Table of mean nearest-neighbour distance, surface energy and electron affinity for films that contain oxygen

The mean nearest-neighbour distance, surface energy and electron affinity of 11 films that contain oxygen were calculated with r2SCAN, using VASP, and are given in the table.

\begin{tabular}{lrrrrr}
\hline
crystal & crystal structure & film & mean nearest-neighbour distance (Å) & surface energy (J/m²) & electron affinity (eV) \\
\hline
KClO3(010) & P2\_1/m & 5.6 Å & 1.7166 & 0.232 & 0.99 \\
LaLuO3(11-20) & P3m1 & 3.7 Å & 2.1512 & 1.063 & 1.32 \\
LaSO(110) & Cmce & 5.4 Å & 2.1517 & 0.965 & 1.66 \\
HfO2(001) & rutile & 8.0 Å & 1.9894 & 2.311 & 1.66 \\
CaWO4(101) & I4\_1/a & 14.2 Å & 1.8917 & 0.703 & 1.82 \\
MgZnO2(11-20) & R3m & 4.9 Å & 1.8869 & 1.378 & 3.13 \\
TaNO(110) & P2\_1/c & 7.0 Å & 1.9710 & 1.831 & 3.46 \\
CuBiSeO(100) & P4/nmm & 9.7 Å & 2.2971 & 0.542 & 4.07 \\
TiSiO4(100) & C2/m & 8.9 Å & 1.7827 & 1.085 & 4.25 \\
SnO2(0001) & P3\_221 & 10.4 Å & 1.9412 & 0.689 & 5.34 \\
HfMoO5(010) & Cm & 9.6 Å & 1.8546 & 0.366 & 5.46 \\
\hline
\end{tabular}

Sorting by electron affinity gives no clear trend in mean nearest-neighbour distance. The electron affinity of HfMoO5(010), 5.46 eV, is the largest in the table. That of KClO3(010), 0.99 eV, is the smallest.